## Substitution energy and distance to the site's neighbours for a set of gallium-doped crystals

For 18 gallium-doped crystals, the following table gives the substitution energy and distance to the site's neighbours as calculated with PET-OMat-S in UPET.

| crystal | crystal structure | defect | substitution energy (eV) | mean distance to neighbours (Å) |
|---|---|---|---|---|
| La5Sb3 | P6_3/mcm | Ga-doped, cell of 32 atoms | 1.733 | 3.3717 |
| PbSe | rock salt | Ga-doped, cell of 32 atoms | 0.802 | 3.0344 |
| Au5Sn | R32 | Ga-doped, cell of 24 atoms | -0.036 | 2.9285 |
| Zr2Ti2Si3Ge | Pm | Ga-doped, cell of 32 atoms | 0.296 | 2.7440 |
| MnAl | P4/mmm | Ga-doped, cell of 32 atoms | 0.293 | 2.6662 |
| WSi2 | I4/mmm | Ga-doped, cell of 27 atoms | 0.663 | 2.6593 |
| IrSi | Pnma | Ga-doped, cell of 32 atoms | 0.758 | 2.6330 |
| ZnCdSe2 | P3m1 | Ga-doped, cell of 32 atoms | 0.744 | 2.5688 |
| Fe3CoNi2 | Pmmm | Ga-doped, cell of 36 atoms | -0.458 | 2.5513 |
| Si5GeSn2 | Cmm2 | Ga-doped, cell of 32 atoms | -0.002 | 2.5333 |
| Al3CoNi2 | P-3m1 | Ga-doped, cell of 36 atoms | 0.597 | 2.5041 |
| GeSnSe4 | I-4 | Ga-doped, cell of 30 atoms | -0.108 | 2.4454 |
| Si3Sn | R3m | Ga-doped, cell of 28 atoms | -0.287 | 2.4018 |
| ZnS | R3m | Ga-doped, cell of 32 atoms | 1.033 | 2.3502 |
| Co2NiS4 | spinel | Ga-doped, cell of 28 atoms | -0.142 | 2.3034 |
| YAl3N4 | C2/m | Ga-doped, cell of 32 atoms | 2.177 | 2.1829 |
| TaSi4C5 | P3m1 | Ga-doped, cell of 40 atoms | 0.297 | 2.0593 |
| SrTiO3 | cubic perovskite | Ga-doped, cell of 40 atoms | 5.207 | 2.0007 |

We find no clear connection between the substitution energy and the distance to the site's neighbours of these crystals. Ga-doped La5Sb3 has the largest distance to the site's neighbours in the table, 3.3717 Å, and Ga-doped SrTiO3 has the smallest, 2.0007 Å. Defect energies refer to neutral defects, with atoms exchanged with the pure elements.